All of the numbers in the following table come from calculations with PBEsol, run in VASP. They give the surface energy and work function of 6 films that contain copper.

| crystal | crystal structure | film | surface energy (J/m²) | work function (eV) |
|---|---|---|---|---|
| NiCuRu(010) | Imm2 | 3.6 Å | 2.387 | 5.095 |
| ZnCu6(100) | C2/m | 15.4 Å | 1.854 | 4.666 |
| ZrCuSiP(100) | P4/nmm | 3.6 Å | 1.825 | 4.661 |
| Al2GaCu2(11-20) | P3m1 | 6.2 Å | 1.054 | 4.543 |
| Al3Cu(110) | P4/mmm | 7.9 Å | 1.293 | 4.458 |
| AlCu3(010) | P2_1/m | 8.1 Å | 1.707 | 4.448 |

Reading down the column, we find that the surface energy is highest for NiCuRu(010), at 2.387 J/m², and lowest for Al2GaCu2(11-20), at 1.054 J/m². As a rule of thumb for this table, a larger work function mostly comes with a higher surface energy, even if not every pair of crystals follows it. The comparison of Al2GaCu2(11-20) with AlCu3(010) goes against the trend. Although Al2GaCu2(11-20) has the larger work function of the two, 4.543 eV rather than 4.448 eV, its surface energy is lower: 1.054 J/m² against 1.707 J/m². It can also help to split the table into groups. The 3 crystals that contain aluminium have a mean surface energy of 1.351 J/m², while the rest have a mean of 2.022 J/m².